Calculations with MACE-MPA-0 in MACE 0.3.16 supplied the mean nearest-neighbour distance, bulk modulus, formation energy and shear modulus shown below for 10 crystals that contain indium.

| crystal | structure | mean nearest-neighbour distance (Å) | bulk modulus (GPa) | formation energy (eV/atom) | shear modulus (GPa) |
|---|---|---|---|---|---|
| InBSb2 | R3m | 2.44 | 38.96 | 0.374 | 14 |
| Ga3InSb4 | R3m | 2.71 | 46.31 | -0.139 | 23 |
| Ga2In6SbAsP6 | Cm | 2.52 | 62.68 | -0.238 | 27 |
| AlGa2In9As12 | Cm | 2.60 | 53.56 | -0.262 | 22 |
| ScIn3Fe2S8 | R-3m | 2.41 | 75.49 | -0.671 | 28 |
| InCuO2 | P6_3/mmc | 1.95 | 109.05 | -1.276 | 32 |
| In2O3 | Pbcn | 2.17 | 156.10 | -1.700 | 67 |
| Zn2Ga3InO8 | R-3m | 2.03 | 158.79 | -1.847 | 69 |
| AlGa4In3O12 | P-3m1 | 2.00 | 164.67 | -1.994 | 68 |
| ScNb2InO8 | P2 | 1.97 | 156.43 | -2.760 | 59 |

Of the crystals listed, InBSb2 has the highest formation energy, at 0.374 eV/atom, and ScNb2InO8 the lowest, at -2.760 eV/atom. The formation energy and the bulk modulus broadly move in opposite directions: where the former is higher, the latter is usually lower. The tendency does not hold for Ga2In6SbAsP6 and AlGa2In9As12. With a formation energy of -0.238 eV/atom, Ga2In6SbAsP6 exceeds AlGa2In9As12 (-0.262 eV/atom), while its bulk modulus of 62.68 GPa is higher than the 53.56 GPa of AlGa2In9As12. Crystals that contain oxygen, 5 in number, show a mean formation energy of -1.915 eV/atom, compared with -0.187 eV/atom for the rest.